## Poisson's ratio, elastic constant C11 and volume per atom of crystals that contain copper

We worked through 15 crystals that contain copper in UPET, computing the Poisson's ratio, elastic constant C11 and volume per atom of each with PET-OMat-S, and the results went into the table below.

<table>
<tr><th>crystal</th><th>structure</th><th>Poisson's ratio</th><th>C11 (GPa)</th><th>volume per atom (Å³)</th></tr>
<tr><td>Al3Cu2Pt</td><td>P4/mmm</td><td>0.403</td><td>134.49</td><td>13.866</td></tr>
<tr><td>TiNb3Al2Cu6</td><td>P-3m1</td><td>0.398</td><td>222.56</td><td>14.477</td></tr>
<tr><td>SrCuSb</td><td>half-Heusler</td><td>0.397</td><td>96.07</td><td>26.212</td></tr>
<tr><td>InCuSnBi</td><td>P3m1</td><td>0.393</td><td>56.76</td><td>25.966</td></tr>
<tr><td>Cu3Ge</td><td>Cu3Au type</td><td>0.386</td><td>140.63</td><td>12.786</td></tr>
<tr><td>TiNi2Cu</td><td>R3m</td><td>0.377</td><td>220.02</td><td>12.346</td></tr>
<tr><td>Cu2SbBr</td><td>R-3m</td><td>0.357</td><td>85.26</td><td>19.870</td></tr>
<tr><td>InCuTe2</td><td>R-3m</td><td>0.352</td><td>75.16</td><td>25.223</td></tr>
<tr><td>CuAg2Ru</td><td>P3m1</td><td>0.348</td><td>240.05</td><td>15.242</td></tr>
<tr><td>Cu2AgRh</td><td>P3m1</td><td>0.347</td><td>231.37</td><td>13.989</td></tr>
<tr><td>NiCu2Pt</td><td>P4/mmm</td><td>0.342</td><td>228.29</td><td>12.562</td></tr>
<tr><td>TiAl5Cu</td><td>P4/mmm</td><td>0.302</td><td>161.22</td><td>15.996</td></tr>
<tr><td>ZnCuP</td><td>half-Heusler</td><td>0.289</td><td>135.67</td><td>15.221</td></tr>
<tr><td>TiAlInCu</td><td>P4mm</td><td>0.283</td><td>162.98</td><td>16.394</td></tr>
<tr><td>NaLiCu2Se2</td><td>P4mm</td><td>0.273</td><td>89.38</td><td>18.012</td></tr>
</table>

Put side by side, Poisson's ratio and elastic constant C11 showed no clear relation for these crystals. The Poisson's ratio alone did not settle the elastic constant C11. InCuTe2 at 0.352 and Cu2AgRh at 0.347 were close in Poisson's ratio, yet their elastic constants C11 were 75.16 GPa and 231.37 GPa.